# Table of maximum zone-centre phonon frequency without LO shift, lattice parameter a and density for crystals of the CsCl type that contain zinc

The maximum zone-centre phonon frequency without LO shift, lattice parameter a and density in this table come from CHGNet 0.3.0 calculations in the chgnet package and cover 6 crystals of the CsCl type that contain zinc. The mean atomic mass is not a calculated result. It follows from the formula.

```
crystal  mean atomic mass (u)  max. phonon at Γ, no LO shift (cm⁻¹)  a (Å)  density (g/cm³)
LaZn                    102.1                                   100   3.76            6.396
ErZn                    116.3                                    94   3.54            8.739
ZnAg                     86.6                                   102   3.18            8.910
GdZn                    111.3                                    94   3.62            7.808
TiZn                     56.6                                   170   3.15            6.021
YZn                      77.1                                   100   3.59            5.549
```

As a rule, the higher the maximum zone-centre phonon frequency without LO shift, the lower the mean atomic mass, although the trend is not strict. One case against the trend: for ZnAg the maximum zone-centre phonon frequency without LO shift is 102 cm⁻¹ and the mean atomic mass is 86.6 u, for YZn the maximum zone-centre phonon frequency without LO shift is 100 cm⁻¹ and the mean atomic mass is 77.1 u. The higher maximum zone-centre phonon frequency without LO shift here comes with the higher mean atomic mass.